### The minimum direct gap, Young's modulus and bulk modulus of some crystals that contain nitrogen

The table lists the minimum direct gap, Young's modulus and bulk modulus of 15 crystals that contain nitrogen. All values were calculated with PBE in the unnamed code.

```
crystal    structure  minimum direct gap (eV)  Young's modulus (GPa)  bulk modulus (GPa)
TaNb2N3           Cm                      0.7                  573.9              320.43
HfNbCrN3        P3m1                      0.3                  256.4              228.07
Zr3Hf3N8        Imm2                      0.9                  235.9              209.09
Al3In2N5        R-3m                      2.1                  329.0              207.79
Sc4AlGaN6       C2/m                      1.0                  313.4              205.72
YScAlN3         P3m1                      1.5                  275.7              189.86
YSc3InN5         R3m                      1.4                  290.5              180.91
Y2ScAlN4        R-3m                      1.3                  259.4              179.68
InAlN2        P4/nmm                      1.6                  244.4              177.54
Y2Sc2InN5       C2/m                      1.3                  268.9              167.53
HfGe5N8           Pm                      1.5                  144.6              152.13
MgSiN2          P3m1                      1.5                  206.6              148.38
In3BN4        Cmc2_1                      0.3                  169.2              144.61
TiSiN2O         P2_1                      2.5                  123.5              106.80
Mg3Zn3N4        P2/m                      0.9                  106.8              100.51
```

- The highest bulk modulus belongs to TaNb2N3, with 320.43 GPa. The lowest bulk modulus belongs to Mg3Zn3N4, with 100.51 GPa.
- In most cases, a higher Young's modulus goes with a higher bulk modulus. There may be exceptions.
- An exception is YSc3InN5. Its Young's modulus is higher than that of HfNbCrN3, at 290.5 GPa against 256.4 GPa. Its bulk modulus is lower, though, at 180.91 GPa against 228.07 GPa.
- One more exception is Y2Sc2InN5 compared with Zr3Hf3N8. Its Young's modulus is higher, 268.9 GPa against 235.9 GPa. Its bulk modulus is lower, 167.53 GPa against 209.09 GPa.